Calculated density and band gap of crystals that contain nitrogen

The table below lists the density and band gap of 6 crystals that contain nitrogen, all of which were calculated with PBE in VASP.

| crystal | structure | density (g/cm³) | band gap (eV) |
|---|---|---|---|
| ZrCdN2 | R-3m | 7.3 | 1.67 |
| Sc2AlInN4 | C2/m | 5.3 | 1.59 |
| YScAlN3 | Imm2 | 4.8 | 0.59 |
| Zr2HfTiN4 | Imma | 8.4 | 0.00 |
| HfTiN | Cmmm | 9.5 | 0.00 |
| GaNi3N | Pm-3m | 7.9 | 0.00 |

The table suggests that a larger band gap goes, more often than not, with a lower density. This tendency does not hold everywhere. ZrCdN2 has a larger band gap than YScAlN3 (1.67 eV against 0.59 eV), yet its density of 7.3 g/cm³ is higher than the 4.8 g/cm³ of YScAlN3.

As is usual for PBE, the volumes are expected to come out slightly too large, and the densities correspondingly slightly too low.